# Point defects in crystals that contain sulfur: calculated maximum atomic spin moment and gap between filled and empty levels

Below are 14 point defects in crystals that contain sulfur. For each one, VASP calculations at the HSE06 level give the maximum atomic spin moment and gap between filled and empty levels shown. You start from structures that were already relaxed with r2SCAN.

| crystal | crystal structure | defect | max. spin moment of an atom (μB) | gap between filled and empty levels (eV) |
|---|---|---|---|---|
| Cu2ZnSnS4 | I-4 | Ni-doped, cell of 40 atoms | 1.5 | 0.000 |
| Sn4Se3S5 | R3m | Al-doped, cell of 24 atoms | 0.2 | 0.000 |
| CuSbS2 | Pnma | Mn-doped, cell of 32 atoms | 4.4 | 0.000 |
| LiZnPS4 | I-4 | Sn-doped, cell of 35 atoms | 0.1 | 0.000 |
| TaCr3Ag2S8 | R-3m | Cr-on-Ag antisite, cell of 28 atoms | 3.9 | 0.181 |
| GeSn2Se5S | – | Sb-doped, sheet, cell of 27 atoms | 0.2 | 0.412 |
| CuCSN | R3m | Mn-doped, cell of 32 atoms | 3.8 | 0.539 |
| SrS2 | I4/mcm | P-doped, cell of 24 atoms | 0.3 | 0.633 |
| CuInS2 | I-42d | Nb-doped, cell of 32 atoms | 1.4 | 0.716 |
| PtSn3SeS7 | R3m | As-doped, cell of 48 atoms | 0.3 | 0.869 |
| Cu2SiS3 | Cmc2_1 | Cl-doped, cell of 36 atoms | 0.2 | 1.022 |
| CsGaS2 | C2/c | Ga vacancy, cell of 31 atoms | 0.4 | 1.221 |
| MnSbS2Br | C2/m | 25% Cr | 4.6 | 1.653 |
| Cr2CdS4 | spinel | Fe-doped, cell of 28 atoms | 3.5 | 1.962 |

In this table the gap between filled and empty levels does not follow the maximum atomic spin moment in any clear way. Of all entries, MnSbS2Br with 25% Cr shows the largest maximum atomic spin moment (4.6 μB) and Sn-doped LiZnPS4 the smallest (0.1 μB).